Below are calculated shear moduli for 18 crystals of space group I4/mmm. Method: PET-OMAD-S, program: UPET 0.3.1. Mean atomic mass is listed for reference. It follows from the formula.

\begin{tabular}{lrr}
\hline
crystal & shear modulus (GPa) & mean atomic mass (u) \\
\hline
CaPd2P2 & 52 & 63.0 \\
Al4Pt & 41 & 60.6 \\
W3As4 & 98 & 121.6 \\
AgTe2Se & 22 & 110.5 \\
K2HgO2 & 15 & 62.2 \\
Rb2HgO2 & 12 & 80.7 \\
Ta3W2C5 & 148 & 97.1 \\
SrAg2Ge2 & 33 & 89.7 \\
Sc4AlN5 & 166 & 27.7 \\
Sn2Pb2SeS3 & 25 & 103.4 \\
LaCo2Si2 & 82 & 62.6 \\
KLiO & 9 & 20.7 \\
BaMg2Si2 & 41 & 48.4 \\
Na2HgO2 & 28 & 55.7 \\
Ca & 8 & 40.1 \\
Al2GaN3 & 183 & 27.6 \\
KCu2Se2 & 17 & 64.8 \\
Hf2Cu & 46 & 140.2 \\
\hline
\end{tabular}

The highest shear modulus belongs to Al2GaN3 (183 GPa), the lowest to Ca (8 GPa). There is no clear trend linking mean atomic mass to shear modulus among these crystals. Going down the group in Na2HgO2 28 GPa, K2HgO2 15 GPa, Rb2HgO2 12 GPa, the shear modulus falls at each step.